## Table of band gap and electron affinity for films that contain oxygen

Using VASP and PBEsol, we calculated the band gap and electron affinity for 8 films that contain oxygen, and the table shows the results.

```
crystal         crystal structure    film  band gap (eV)  electron affinity (eV)
GaInO3(100)                  C2/m   6.3 Å            2.0                   4.858
HfSiO4(110)                 F-43m   8.7 Å            0.9                   5.058
Y2O3(0001)                   R-3c  14.9 Å            2.4                   1.093
SrSb2O6(10-11)              P-31m  14.0 Å            2.2                   4.666
HfGeO4(101)                I4_1/a  13.2 Å            3.4                   2.843
MgZnO2(010)                    Cm   6.5 Å            2.1                   3.602
NbGaO4(001)                  C2/m   6.3 Å            3.8                   3.170
HfTiO4(100)               P-42_1m   9.4 Å            3.0                   4.588
```

No crystal in the table exceeds the band gap of NbGaO4(001), at 3.8 eV, and none falls below that of HfSiO4(110), at 0.9 eV. A larger electron affinity mostly comes with a smaller band gap. NbGaO4(001) and Y2O3(0001) go against this trend. NbGaO4(001) has the larger electron affinity (3.170 eV against 1.093 eV), yet its band gap is larger, at 3.8 eV against 2.4 eV.